# Comparison of band gaps across crystals of space group Amm2 that contain oxygen

The table lists the band gaps of 7 crystals of space group Amm2 that contain oxygen, calculated with PBE in SIESTA. Prior to the calculations, each structure was relaxed using PBEsol. Mean atomic masses are taken from the formulas, not from the calculations.

```json
[
  {"crystal": "KNbO3", "band gap (eV)": 1.88, "mean atomic mass (u)": 36},
  {"crystal": "LiNbO3", "band gap (eV)": 2.38, "mean atomic mass (u)": 30},
  {"crystal": "IrMoO5", "band gap (eV)": 0.00, "mean atomic mass (u)": 53},
  {"crystal": "RbNbO3", "band gap (eV)": 2.11, "mean atomic mass (u)": 45},
  {"crystal": "NaNbO3", "band gap (eV)": 1.98, "mean atomic mass (u)": 33},
  {"crystal": "MgZn2CdO4", "band gap (eV)": 0.82, "mean atomic mass (u)": 41},
  {"crystal": "Ba2VAsO6", "band gap (eV)": 0.00, "mean atomic mass (u)": 50}
]
```

The mean atomic mass and the band gap broadly move in opposite directions across the table. RbNbO3 and KNbO3 depart from this. RbNbO3 has the higher mean atomic mass (45 u against 36 u), yet its band gap is larger (2.11 eV against 1.88 eV).